The table holds calculated Young's modulus and transverse speed of sound of 13 crystals that contain magnesium. Method: PET-MAD-S 1.6. Program: UPET.

| crystal | Young's modulus (GPa) | transverse speed of sound (km/s) |
|---|---|---|
| MgSnO3 (R-3) | 220.4 | 3.933 |
| Mg4Al3In (R-3m) | 70.8 | 3.016 |
| MgCd2Ag3 (P-3m1) | 51.2 | 1.469 |
| Mg2Cd4Te5S (Cm) | 39.0 | 1.718 |
| Mg2CdAg3 (P-3m1) | 70.0 | 1.889 |
| Mg2GaAgSe2S2 (Pmn2_1) | 49.7 | 2.175 |
| MgZnCd2TeS3 (Pm) | 47.9 | 2.004 |
| Mg6Al3BS12 (Pm) | 66.5 | 3.323 |
| MgCd3O4 (Pm-3m) | 163.0 | 2.942 |
| Mg8Si3Ge (Pm-3m) | 114.8 | 4.607 |
| Mg10InTl (C2) | 47.5 | 2.305 |
| Mg3PbTe2Se2 (R3m) | 75.6 | 2.313 |
| Mg2Ge2SeC2S (Fmm2) | 115.8 | 3.407 |

A higher transverse speed of sound mostly goes with a higher Young's modulus. Mg6Al3BS12 and Mg3PbTe2Se2 break the trend. The transverse speed of sound is higher for Mg6Al3BS12 (3.323 km/s) than for Mg3PbTe2Se2 (2.313 km/s). The Young's modulus is lower for Mg6Al3BS12 (66.5 GPa) than for Mg3PbTe2Se2 (75.6 GPa). A further exception follows. Mg10InTl has a higher transverse speed of sound than MgCd2Ag3 (2.305 km/s against 1.469 km/s). Its Young's modulus is lower (47.5 GPa against 51.2 GPa).